### Density of states near the Fermi level, degree of spin polarisation near the Fermi level and net spin moment per atom of crystals that contain iron

FLEUR calculations at the LDA level were carried out for 7 crystals that contain iron, and the resulting density of states near the Fermi level, degree of spin polarisation near the Fermi level and net spin moment per atom are tabulated below. All crystal structures had first been relaxed with PBE before the values were calculated. Unlike the other values, the mean atomic mass follows from the chemical formula.

```
crystal              DOS within 0.2 eV of the Fermi level (states/eV per atom)  mean atomic mass (u)  degree of spin polarisation (%)  net moment per atom (μB)
FeB (Pnma)                                                                 0.8                    33                            76.81                      0.55
Fe2CoNi (Cmcm)                                                             1.0                    57                            64.68                      1.90
Fe3PdN (Pm-3m)                                                             1.0                    58                            53.63                      1.57
VFeCoGe (F-43m)                                                            0.6                    60                            73.35                      0.48
Fe3Mo3Ge2 (Pmmm)                                                           1.0                    75                            39.99                      0.67
Ga2Fe3Co3Ir2 (P4mm)                                                        0.6                    87                            41.04                      1.35
Fe2NiPt (P2/m)                                                             0.9                    91                            44.25                      1.55
```

Crystals with a larger net spin moment per atom tend to have a higher density of states near the Fermi level as well. Against this trend, the density of states near the Fermi level of Fe2NiPt (0.9 states/eV per atom) is lower than that of Fe3Mo3Ge2 (1.0 states/eV per atom), even though the net spin moment per atom of Fe2NiPt (1.55 μB) is larger than that of Fe3Mo3Ge2 (0.67 μB).